# Volume per atom and formation energy of crystals that contain gold, calculated values

The table lists the volume per atom and formation energy of 12 crystals that contain gold, calculated with SevenNet-0 in SevenNet.

| crystal | volume per atom (Å³) | formation energy (eV/atom) |
|---|---|---|
| AuIr (CsCl type) | 16.2 | 0.481 |
| Ni2AuSi (Heusler) | 12.8 | -0.135 |
| LaAuSi (I4_1md) | 23.5 | -0.847 |
| Au3Bi2 (P-3m1) | 25.0 | -0.037 |
| Au2Pd (I4/mmm) | 17.2 | -0.067 |
| AgAu (WC type) | 18.1 | -0.040 |
| CrFeAuPt (Pmm2) | 14.6 | -0.032 |
| In6Co2CuAu3 (P2/m) | 20.7 | -0.026 |
| Cu2AuPd6Sn3 (Pmmm) | 16.3 | -0.392 |
| Al2Cu2Ag2Au3 (P3m1) | 15.9 | -0.152 |
| Au2P3 (C2/m) | 19.6 | -0.145 |
| Ag2Au2SeO (Amm2) | 21.6 | 0.018 |

AuIr has the highest formation energy in the table, and LaAuSi has the lowest formation energy. No systematic trend connects the formation energy with the volume per atom in the table. These calculations do not establish that every listed crystal can be made. Some are known only on paper.